Values of change in volume per atom, substitution energy and distance to the site's neighbours for 11 point defects in crystals that contain hafnium are given below. They were computed with UPET 0.3.1 using PET-OMat-S.

```
crystal    crystal structure                                                               defect  change in volume (%)  substitution energy (eV)  mean distance to neighbours (Å)
HfTi3N4                 Cmmm                                           Zr-doped, cell of 32 atoms                  1.66                     0.104                           2.2304
Hf2TiC3                P-3m1                                           Nb-doped, cell of 24 atoms                  0.74                     0.141                           2.2515
Hf4C3N                 Pm-3m                                           Sn-doped, cell of 32 atoms                  0.50                     5.955                           2.3477
HfTiO4                 I-4m2  Ga-doped, −1.6% biaxial strain in the (001) plane, cell of 30 atoms                  0.27                     5.225                           2.0035
HfNiSn          half-Heusler                                           In-doped, cell of 24 atoms                  0.24                     0.851                           2.6648
HfMoCN                  P3m1                                           Zr-doped, cell of 36 atoms                  0.18                     0.149                           2.3472
HfTaC2                  R-3m                                           Nb-doped, cell of 28 atoms                  0.13                     0.313                           2.2698
HfN                rock salt                                            H-doped, cell of 32 atoms                 -0.05                     3.115                           2.2492
HfNb2CN2               P-3m1                                           Na-doped, cell of 24 atoms                 -0.52                     1.459                           2.3189
Hf2SiSnO8              I-4m2                                            B-doped, cell of 48 atoms                 -0.76                     2.851                           1.5056
HfSnS4                  Imma                                           Cr-doped, cell of 24 atoms                 -3.23                    -0.445                           2.4204
```

The largest value of substitution energy belongs to Sn-doped Hf4C3N (5.955 eV), the smallest to Cr-doped HfSnS4 (-0.445 eV). The values of distance to the site's neighbours give no clear indication of substitution energy here. With distance to the site's neighbours values of 2.2698 Å and 2.2492 Å, Nb-doped HfTaC2 and H-doped HfN are close in distance to the site's neighbours. Their substitution energy differs clearly: 0.313 eV against 3.115 eV. The defects are neutral. Their energies refer to atoms exchanged with the pure elements.